For 8 point defects in crystals that contain silicon, we calculate the substitution energy and distance to the site's neighbours with PET-OMat-S, running the calculations in UPET, and collect the results in the table below.

| crystal | crystal structure | defect | substitution energy (eV) | mean distance to neighbours (Å) |
|---|---|---|---|---|
| Si3Ge3N8 | C2 | In-doped, cell of 28 atoms | 3.77 | 2.11 |
| SiSn | R-3m | Co-doped, cell of 28 atoms | 1.46 | 2.42 |
| W3MoSi8 | C2/m | Ga-doped, cell of 36 atoms | 0.65 | 2.66 |
| SiGe2 | Pmn2_1 | Sn-doped, cell of 24 atoms | 0.37 | 2.60 |
| CoCuSi4 | R-3m | Ge-doped, +4.5% biaxial strain in the (0001) plane, cell of 24 atoms | 0.33 | 2.65 |
| TiTaSi4 | F222 | Zr-doped, cell of 36 atoms | 0.24 | 2.90 |
| Si5Ge | Imm2 | P-doped, cell of 30 atoms | 0.12 | 2.38 |
| SiGe7 | Cmm2 | P-doped, −1% biaxial strain in the (110) plane, cell of 32 atoms | 0.10 | 2.41 |

The substitution energy ranges from 0.10 eV for P-doped SiGe7 up to 3.77 eV for In-doped Si3Ge3N8. Knowing the distance to the site's neighbours of a crystal here tells us little about its substitution energy. The defect energies apply to neutral defects and count atoms as exchanged with the pure elements.